Calculated with MACE-MPA-0 in MACE, the change in volume per atom and distance to the site's neighbours of 9 zirconium-doped crystals are summarized in the following table.

```
crystal,crystal structure,defect,change in volume (%),mean distance to neighbours (Å)
HfTeF2,P4/mmm,"Zr-doped, cell of 32 atoms",0.545,2.14
LaY2ScO6,R3,"Zr-doped, cell of 30 atoms",-1.648,2.15
TaC,NiAs type,"Zr-doped, cell of 36 atoms",1.020,2.33
YC2,I4/mmm,"Zr-doped, cell of 24 atoms",-2.713,2.55
FeNi3,Cu3Au type,"Zr-doped, cell of 32 atoms",2.742,2.61
YS2,C2/m,"Zr-doped, cell of 24 atoms",-1.953,2.69
NbCr2,cubic Laves,"Zr-doped, cell of 24 atoms",1.017,2.95
HfOs2,P6_3/mmc,"Zr-doped, cell of 36 atoms",0.088,3.10
Ta3Sn,Pm-3n,"Zr-doped, cell of 32 atoms",0.719,3.11
```

In the present data, change in volume per atom and distance to the site's neighbours vary largely independently of each other. Zr-doped Ta3Sn shows the largest distance to the site's neighbours in the set, 3.11 Å, and Zr-doped HfTeF2 the smallest, 2.14 Å. Similar changes in volume per atom do not guarantee similar distances to the site's neighbours: Zr-doped TaC and Zr-doped NbCr2 have changes in volume per atom of 1.020 % and 1.017 % but distances to the site's neighbours of 2.33 Å and 2.95 Å.